We calculated the density and volume per atom of 10 crystals with the cubic perovskite structure. The calculations used PBE and were run in VASP. The mean atomic mass is not a result of the calculations. It follows from the formula.

```
crystal	mean atomic mass (u)	density (g/cm³)	volume per atom (Å³)
BaCaSe3	83	3.4	41.01
KMgPd3	77	5.5	23.32
MgAuCl3	66	4.2	26.13
BeGaH3	16	2.8	9.62
YWF3	66	6.9	15.87
TiWSe3	94	6.6	23.67
KNbO3	36	4.6	13.04
TlHgBr3	129	6.1	35.26
VCuSi3	40	3.9	17.09
LiWS3	57	6.2	15.37
```

The volume per atom is largest for BaCaSe3 (41.01 Å³) and smallest for BeGaH3 (9.62 Å³). The mean atomic mass and the volume per atom tend to rise together. A higher mean atomic mass usually comes with a larger volume per atom. Compare KMgPd3 with MgAuCl3. The mean atomic mass is 77 u for KMgPd3 and 66 u for MgAuCl3. The volume per atom is 23.32 Å³ for KMgPd3 and 26.13 Å³ for MgAuCl3, so it is smaller for the crystal with the higher mean atomic mass.